### Computed band gaps for crystals that contain phosphorus

Here are the band gaps of 6 crystals that contain phosphorus, as obtained from LDA calculations with VASP. Before these calculations, the structures had been relaxed with r2SCAN. The mean atomic mass follows from the formula alone and was not computed. Measured band gaps are usually larger than those calculated with LDA.

| crystal | structure | band gap (eV) | mean atomic mass (u) |
|---|---|---|---|
| Al2B3P2N3 | Cm | 0.75 | 19.04 |
| Ta2NbMoP4 | P3m1 | 0.00 | 84.33 |
| K4MgAsP | R3m | 0.38 | 40.94 |
| In6As5P | P3m1 | 0.00 | 91.21 |
| Ta2Nb2AsP3 | C2 | 0.00 | 89.44 |
| Al2SbP | P3m1 | 0.22 | 51.67 |

The mean atomic mass and the band gap tend to move in opposite directions in this table.